Computed volume per atom and density of selected crystals of space group R-3m

In the table, calculated values of the volume per atom and density are given for 7 crystals of space group R-3m. The calculations were performed with SIESTA at the LDA level. The mean atomic mass is not a result of the calculations but follows directly from the chemical formula.

```
crystal,volume per atom (Å³),mean atomic mass (u),density (g/cm³)
CoCu3,10.590,62,9.783
SnPbSe2,27.219,121,7.380
RbBiS2,27.546,90,5.404
CrAuS2,17.390,78,7.474
TiCuO2,10.573,36,5.631
As4Te3,25.160,97,6.435
Ga2GeTe4,26.084,103,6.571
```

Among the crystals listed, the volume per atom is largest for RbBiS2, at 27.546 Å³, and smallest for TiCuO2, at 10.573 Å³. The mean atomic mass and the volume per atom are found to rise together in most cases. A departure from this tendency is seen for Ga2GeTe4 and RbBiS2. Although the mean atomic mass of Ga2GeTe4 (103 u) is higher than that of RbBiS2 (90 u), its volume per atom is smaller, at 26.084 Å³ against 27.546 Å³.